**Computed formation energy and volume per atom across crystals that contain rhenium**

Calculations with PBE+D3(BJ), carried out in VASP 6.6.1, give the formation energy and volume per atom of the 11 crystals that contain rhenium listed below.

```json
[
  {"crystal": "ReTeSe", "structure": "R3m", "formation energy (eV/atom)": 0.08, "volume per atom (Å³)": 21.449},
  {"crystal": "Re2TeSe3", "structure": "P-3m1", "formation energy (eV/atom)": -0.01, "volume per atom (Å³)": 20.158},
  {"crystal": "Re3S4Cl", "structure": "P-1", "formation energy (eV/atom)": -0.65, "volume per atom (Å³)": 20.146},
  {"crystal": "ReMoSe4", "structure": "P2_1/m", "formation energy (eV/atom)": -0.42, "volume per atom (Å³)": 20.047},
  {"crystal": "Re4Te3S5", "structure": "Pm", "formation energy (eV/atom)": -0.23, "volume per atom (Å³)": 19.812},
  {"crystal": "ReMo3Se8", "structure": "Pmm2", "formation energy (eV/atom)": -0.54, "volume per atom (Å³)": 19.600},
  {"crystal": "Ti2NbReS8", "structure": "P3m1", "formation energy (eV/atom)": -1.03, "volume per atom (Å³)": 18.091},
  {"crystal": "ReSeS", "structure": "P-6m2", "formation energy (eV/atom)": -0.23, "volume per atom (Å³)": 17.863},
  {"crystal": "VReSe2S2", "structure": "P3m1", "formation energy (eV/atom)": -0.56, "volume per atom (Å³)": 17.425},
  {"crystal": "ReW3S8", "structure": "P-6m2", "formation energy (eV/atom)": -0.80, "volume per atom (Å³)": 17.296},
  {"crystal": "ReW2MoS8", "structure": "Cm", "formation energy (eV/atom)": -0.82, "volume per atom (Å³)": 17.256}
]
```

With 0.08 eV/atom, ReTeSe shows the highest formation energy of the set, whereas Ti2NbReS8, at −1.03 eV/atom, shows the lowest formation energy. A tendency can be seen for the volume per atom to be larger in crystals whose formation energy is higher. Compared with Re3S4Cl, ReSeS has the higher formation energy (−0.23 eV/atom against −0.65 eV/atom). Even so, its volume per atom is smaller: 17.863 Å³ against 20.146 Å³.

Some of these crystals exist only on paper, and calculations like these do not show which of them can be made.